## Minimum direct gap, electron affinity, ionisation energy and mean nearest-neighbour distance of films that contain oxygen

Below are 11 films that contain oxygen. The columns give their minimum direct gap, electron affinity, ionisation energy and mean nearest-neighbour distance. These values come from r2SCAN+rVV10 calculations in the unnamed code.

```
crystal,crystal structure,film,minimum direct gap (eV),electron affinity (eV),ionisation energy (eV),mean nearest-neighbour distance (Å)
Sr3SiO(100),Pnma,14.1 Å,0.19,1.72,1.91,2.637
PbO2(010),Pbcn,8.9 Å,0.68,7.06,7.66,2.108
WO3(100),P4/ncc,10.5 Å,1.85,7.11,8.96,1.777
CdO(001),rock salt,4.7 Å,1.86,4.60,5.01,2.335
NbVO5(010),Cm,7.4 Å,2.38,4.99,7.30,1.728
Mg2ZnO3(010),Immm,4.3 Å,2.89,2.27,5.16,2.098
MoPbO4(001),I4_1/a,12.3 Å,2.91,4.39,7.20,1.893
ScInO3(0001),R-3,18.9 Å,3.53,2.89,6.43,2.063
HfGeO4(101),I4_1/a,4.4 Å,4.20,3.23,7.34,1.789
LiTaO3(11-20),R3c,5.2 Å,4.43,2.16,6.59,1.859
LiNbO3(0001),R-3,4.7 Å,4.55,2.37,6.91,1.894
```

Sr3SiO(100) has the largest mean nearest-neighbour distance in the table, at 2.637 Å. NbVO5(010) has the smallest, at 1.728 Å. Crystals with a larger mean nearest-neighbour distance mostly have a lower ionisation energy. This is a tendency, not a strict rule. Compare PbO2(010) with LiTaO3(11-20). The mean nearest-neighbour distance is larger for PbO2(010), at 2.108 Å against 1.859 Å. The ionisation energy of PbO2(010), 7.66 eV, is nevertheless higher than that of LiTaO3(11-20), 6.59 eV.